## Calculated electron affinity, ionisation energy and band gap: films that contain oxygen

What the table holds is the electron affinity, ionisation energy and band gap of 9 films that contain oxygen, and every value comes from a PBE calculation run in GPAW 26.7.0.

```
crystal	crystal structure	film	electron affinity (eV)	ionisation energy (eV)	band gap (eV)
NaAgO(110)	half-Heusler	4.0 Å	4.069	4.8	0.7
SiO2(0001)	–	9 Å, O at the surface	4.717	8.4	3.7
TaNbO5(010)	P2_1/m	3.9 Å	4.020	6.8	2.7
ZrO2(100)	P4_2/nmc	10.9 Å	2.393	5.9	3.5
NaSbO3(10-11)	R-3	18.0 Å	4.513	6.3	1.8
HfTiO4(100)	I-4m2	3.9 Å	3.554	7.2	3.7
Ag2SO4(001)	Fddd	15.3 Å	4.830	6.1	1.2
GeO2(001)	Pbcn	4.8 Å	4.822	7.7	2.9
Si2SeC2O7(010)	–	8 Å, Se at the surface	3.271	5.6	2.3
```

- On the whole, ionisation energy and band gap go up together, in the sense that crystals whose ionisation energy is higher mostly have a larger band gap.
- Take TaNbO5(010) and ZrO2(100), though. The ionisation energy of TaNbO5(010) is higher, 6.8 eV to 5.9 eV, but its band gap, at 2.7 eV, is smaller than the 3.5 eV of ZrO2(100).
- If we look down the ionisation energy column, SiO2(0001) has the highest ionisation energy, 8.4 eV, while NaAgO(110) has the lowest ionisation energy, 4.8 eV.